The following table contains band gap on the k-point mesh and maximum atomic spin moment for 12 crystals that contain oxygen. The values were calculated with VASP 6.6.1 at the r2SCAN level. All crystal structures had first been relaxed with PBE+U before the values were calculated. Gaps under 0.1 eV are given as zero.

| crystal | structure | gap on the k-point mesh (eV) | max. spin moment of an atom (μB) |
|---|---|---|---|
| Cr3Ni9O16 | P-4m2 | 0.0 | 1.8 |
| Ca4Cr6O13 | I-43m | 0.0 | 2.9 |
| MnHg4O5 | P3m1 | 0.0 | 4.4 |
| LiV3O2F6 | P2_1/c | 0.3 | 1.9 |
| K3Fe2O4 | Fdd2 | 0.5 | 3.9 |
| V3Zn2CrO8 | R3m | 0.5 | 2.9 |
| Mn2Si4Pb3O14 | P321 | 0.7 | 3.7 |
| CoNi2SbO6 | R3 | 1.1 | 1.6 |
| TaNbCr2O8 | Amm2 | 1.1 | 2.9 |
| Rb6FeNiO5 | Cm | 1.2 | 3.5 |
| BaCrInO4 | P-6 | 2.0 | 2.9 |
| NiAs2O4 | P4_2/mbc | 2.5 | 1.7 |

Among the crystals listed, MnHg4O5 has the largest maximum atomic spin moment, at 4.4 μB, and CoNi2SbO6 the smallest, at 1.6 μB. No clear relation between the maximum atomic spin moment and the band gap on the k-point mesh is apparent in this table. The mean maximum atomic spin moment amounts to 2.1 μB among the 4 crystals that contain nickel and to 3.2 μB among the rest.